Using VASP at the PBE+U level, the formation energy and net spin moment per atom were obtained for 20 crystals that contain copper. They are listed below.

```
crystal,formation energy (eV/atom),net moment per atom (μB)
FeCu2F4 (P4_122),-1.739,0.00
RbFeCuF6 (C2/c),-2.516,0.00
InFeCu2F7 (Imma),-2.086,0.00
GdMg4Cu (Cmmm),-0.111,0.00
Cr2Cu3Ag8O10 (Cm),-0.706,0.32
MnCu2AgF7 (C2/m),-2.017,0.57
Eu2Cu5Si8 (P-3m1),-0.032,0.95
KNiCuF5 (Imma),-2.353,0.12
Rb2FeCuF6 (I4/mmm),-2.568,0.00
Fe11CuO16 (C2),-1.598,0.11
SrV4Cu3O12 (C2/m),-2.093,0.05
Na3V3CuO8 (P-1),-2.119,0.33
Eu2Cu6Si5 (I4/mmm),-0.300,0.00
LiVCu2F7 (C2/c),-2.467,0.09
MnFe2Cu3O6 (P-1),-1.252,0.00
Sr2CrCuF9 (P2_1),-3.307,0.15
MgNi4Cu3O8 (R-3m),-1.259,0.31
GdAl4Ga4Cu4 (I4/mmm),-0.270,0.00
Eu2Y4FeCu (Pmc2_1),0.057,1.84
FeCu2O3 (Pc),-1.116,0.08
```

No consistent trend connects the formation energy with the net spin moment per atom in the table. For the 3 crystals that contain europium, the mean net spin moment per atom is 0.93 μB. The remaining crystals give 0.13 μB.